### Crystals that contain sulfur compared by band gaps

Using VASP with r2SCAN+D4, we obtained the band gaps of 13 crystals that contain sulfur, listed in the table below. Before these calculations, all structures were relaxed with a different method, PBE. Mean atomic masses are taken from the formulas and do not depend on the calculations.

| crystal | structure | band gap (eV) | mean atomic mass (u) |
|---|---|---|---|
| Sr3Se2S | P-6m2 | 2.581 | 75.48 |
| Ba3Se2S | P-6m2 | 2.406 | 100.33 |
| Ca3Se2S | P-6m2 | 2.365 | 51.71 |
| MgZn4SeS4 | R3m | 2.264 | 49.30 |
| LaCuSO | P4/nmm | 1.990 | 62.63 |
| Lu3CuTe2S3 | P-62m | 1.915 | 104.43 |
| CdHg5S6 | C2 | 1.555 | 108.98 |
| Cd5Te2SeS2 | I-4m2 | 0.827 | 96.03 |
| Zn6Te3SeS2 | P31m | 0.769 | 76.51 |
| In4SeS5 | C2 | 0.557 | 69.86 |
| CaMgCuS3 | P-62m | 0.000 | 37.35 |
| Ca2ZnCdS4 | P4/mmm | 0.000 | 48.27 |
| InAuSeS | R3m | 0.000 | 105.71 |

Knowing the band gap of a crystal here says little about its mean atomic mass. The band gap does not vary monotonically in the series Ca3Se2S 2.365 eV, Sr3Se2S 2.581 eV, Ba3Se2S 2.406 eV, in which only one element changes down a group. Ba3Se2S and Ca3Se2S have nearly the same band gap, 2.406 eV and 2.365 eV, but clearly different mean atomic masses, 100.33 u and 51.71 u.